The shear modulus and volume per atom of crystals of space group P4/mmm

The shear modulus and volume per atom of 9 crystals of space group P4/mmm are listed below. They were computed with SIESTA, using LDA.

| crystal | shear modulus (GPa) | volume per atom (Å³) |
|---|---|---|
| AuPd | 42 | 15.266 |
| Tl2BiSb | 15 | 28.854 |
| TaNbSi2 | 69 | 16.273 |
| Al2Co | 85 | 14.163 |
| CoIr | 199 | 11.866 |
| GaInSb2 | 18 | 25.267 |
| GaInAs2 | 32 | 20.632 |
| Al2NiRh | 96 | 12.164 |
| AlSnS2F | 64 | 16.545 |

At the top of the range in shear modulus stands CoIr, with 199 GPa. At the bottom stands Tl2BiSb, with 15 GPa. The shear modulus and the volume per atom tend to move in opposite directions. Where the shear modulus is higher, the volume per atom is mostly smaller. TaNbSi2 does not fit the pattern when set beside AuPd. Its shear modulus is higher (69 GPa against 42 GPa). Its volume per atom is larger (16.273 Å³ against 15.266 Å³).